### Calculated values of band gaps across crystals of space group Pmm2

Below we give the band gaps for 10 crystals of space group Pmm2, as calculated with WC in SIESTA. Before computing these values, we optimize the structures with PBE. We obtain the mean atomic mass from the chemical formula, not from the calculations.

```
crystal,mean atomic mass (u),band gap (eV)
Zr3HfO8,48.3,4.033
Na2TaNbO6,41.6,1.788
Li2TaNbO6,38.4,1.718
K2TaNbO6,44.8,1.647
AuSn2BiO6,73.9,0.264
AuSn2SbO6,65.2,0.258
Ca2SnPbO6,50.2,0.251
Pd2SiGe,78.4,0.000
TaNbNi6,78.3,0.000
GaIn3Sb3P,101.3,0.000
```

Along the series Li2TaNbO6 1.718 eV, Na2TaNbO6 1.788 eV, K2TaNbO6 1.647 eV, only one element changes, moving down a group, but the band gap neither rises nor falls throughout. The band gap and the mean atomic mass run in opposite directions: where the band gap is larger, the mean atomic mass is usually lower. Zr3HfO8 and Li2TaNbO6 illustrate a departure: the band gap is 4.033 eV for Zr3HfO8 and 1.718 eV for Li2TaNbO6, but the mean atomic mass of Zr3HfO8 (48.3 u) is higher than that of Li2TaNbO6 (38.4 u). Averaged over the 7 crystals that contain oxygen, the band gap is 1.423 eV. The other crystals give a mean of 0.000 eV.

These results say nothing about whether all the crystals can be made, and several of them are so far only hypothetical.